Mean nearest-neighbour distance and lattice parameter c of crystals of space group I4/mcm that contain oxygen

This section reports calculated values of the mean nearest-neighbour distance and lattice parameter c for 9 crystals of space group I4/mcm that contain oxygen. All calculations were carried out in VASP at the HSE06 level.

```
crystal  mean nearest-neighbour distance (Å)  c (Å)
TiZnO3                                  1.97   7.35
ZnSnO3                                  2.06   7.67
ZrZnO3                                  2.10   7.87
SrTiO3                                  2.10   7.80
CaSnO3                                  2.12   8.10
CaZrO3                                  2.15   8.22
SnPbO3                                  2.17   8.26
SrHfO3                                  2.18   8.25
SrZrO3                                  2.19   8.33
```

The crystals SrZrO3 and TiZnO3 mark the two ends of the range in lattice parameter c, with 8.33 Å and 7.35 Å, respectively. The data suggest that lattice parameter c and mean nearest-neighbour distance are linked, in the sense that a larger mean nearest-neighbour distance is mostly found together with a larger lattice parameter c. The trend does not hold for all pairs. The lattice parameter c of SnPbO3 is larger than that of SrHfO3 (8.26 Å against 8.25 Å), but its mean nearest-neighbour distance is smaller (2.17 Å against 2.18 Å).